### Elastic constant C11, shear modulus and density of crystals of space group R-3c that contain oxygen

The table lists 11 crystals of space group R-3c that contain oxygen. For each, it gives the elastic constant C11, shear modulus and density. All values were calculated with MACE-MPA-0 in MACE.

```
crystal,C11 (GPa),shear modulus (GPa),density (g/cm³)
AlBO3,470,128,3.5
LiAsO3,91,16,3.7
Al2O3,447,144,3.9
ZnSiO3,213,37,4.2
GaBO3,392,99,4.8
Ga2O3,343,84,6.3
LuScO3,280,57,6.6
In2O3,260,62,7.0
CuBiO3,148,34,7.4
MgOsO3,346,49,8.2
TaCuO3,328,72,8.5
```

- Compare the elastic constant C11 with the shear modulus. Crystals with a higher elastic constant C11 mostly have a higher shear modulus too. This is a tendency, not a rule.
- Not every pair fits. MgOsO3 has the higher elastic constant C11, 346 GPa compared with 260 GPa for In2O3. Its shear modulus, 49 GPa, is lower than the 62 GPa of In2O3.
- Among these crystals, AlBO3 has the highest elastic constant C11. LiAsO3 has the lowest one.
- Consider Al2O3 447 GPa, Ga2O3 343 GPa, In2O3 260 GPa. One element is replaced by the next in its group. The elastic constant C11 goes down each time.